### Computed change in volume per atom and distance to the site's neighbours: point defects in crystals that contain titanium

Below are change in volume per atom and distance to the site's neighbours of 14 point defects in crystals that contain titanium. All values were calculated with r2SCAN in the unnamed code.

\begin{tabular}{lrrrr}
\hline
crystal & crystal structure & defect & change in volume (\%) & mean distance to neighbours (Å) \\
\hline
Ti2N & rutile & 25\% Hf & 6.4 & 2.21 \\
TiSiGe & Fdd2 & 25\% Zr & 4.4 & 2.81 \\
TiMo3N4 & P-6m2 & Bi-doped, cell of 32 atoms & 4.0 & 2.43 \\
TiIrO4 & Cmmm & In-doped, cell of 24 atoms & 2.3 & 2.12 \\
Ti3WC4 & R-3m & Zr-doped, cell of 32 atoms & 1.8 & 2.24 \\
Ti3Ta3Cu2Ru4 & P-3m1 & 16.7\% Sc & 1.0 & 2.90 \\
Ti4Si3Ge & Fmmm & Ta-doped, cell of 32 atoms & 0.6 & 2.79 \\
ZrTiSi4 & Amm2 & Ge-doped, cell of 30 atoms & 0.5 & 2.78 \\
TiPd3 & P6\_3/mmc & 2.78\% Au & 0.4 & 2.78 \\
HfTi2NbN4 & C2/m & 16.7\% Zr & 0.1 & 2.23 \\
HfTiO4 & Pmc2\_1 & Nb-doped, cell of 24 atoms & -0.2 & 1.92 \\
Hf2TiC3 & I4/mmm & N-doped, cell of 30 atoms & -0.4 & 2.28 \\
Ti3Ga & P6\_3/mmc & W-doped, cell of 24 atoms & -0.5 & 2.83 \\
PbTiO3 & P4mm & H-doped, cell of 30 atoms & -4.3 & 1.94 \\
\hline
\end{tabular}

The largest distance to the site's neighbours belongs to Ti3Ta3Cu2Ru4 with 16.7% Sc (2.90 Å), the smallest to Nb-doped HfTiO4 (1.92 Å). Between the change in volume per atom and the distance to the site's neighbours of these crystals no clear connection appears.